# Point defects in crystals that contain sulfur and their distance to the site's neighbours, maximum gap near the Fermi level and maximum atomic spin moment

We calculated the distance to the site's neighbours, maximum gap near the Fermi level and maximum atomic spin moment of 8 point defects in crystals that contain sulfur at the r2SCAN level with VASP 6.6.1. The values are listed in the table below.

```
crystal    crystal structure                      defect  mean distance to neighbours (Å)  max. gap near the Fermi level (eV)  max. spin moment of an atom (μB)
KNiPS4              P4_2/mnm  Ba-doped, cell of 28 atoms                             3.31                                 0.3                               0.4
MnSbS2Br                C2/m                    16.7% Cr                             2.62                                 0.6                               4.5
PbS                rock salt  Mn-doped, cell of 32 atoms                             2.78                                 0.7                               4.5
ZnS                 wurtzite  Ir-doped, cell of 36 atoms                             2.36                                 1.0                               1.8
SnS2                   I-42d  Sb-doped, cell of 30 atoms                             2.51                                 1.2                               0.1
ZnIn2S4                  I-4                      10% Sn                             2.59                                 1.4                               0.2
Mg2ZnCdS4                R3m   P-doped, cell of 32 atoms                             2.47                                 1.9                               0.3
CsLi3S2                P-3m1  As-doped, cell of 36 atoms                             2.47                                 2.0                               0.4
```

On the whole, the distance to the site's neighbours tends to be smaller where the maximum gap near the Fermi level is larger. A comparison of ZnIn2S4 with 10% Sn and Ir-doped ZnS runs against this tendency. ZnIn2S4 with 10% Sn has the larger maximum gap near the Fermi level of the two (1.4 eV against 1.0 eV), while its distance to the site's neighbours (2.59 Å) is larger than that of Ir-doped ZnS (2.36 Å). Ba-doped KNiPS4 shows the largest distance to the site's neighbours of all entries, 3.31 Å. At the other end of the range lies Ir-doped ZnS, with 2.36 Å. Averaged over the 3 crystals that contain zinc, the distance to the site's neighbours is 2.47 Å. For the other crystals the average is 2.74 Å.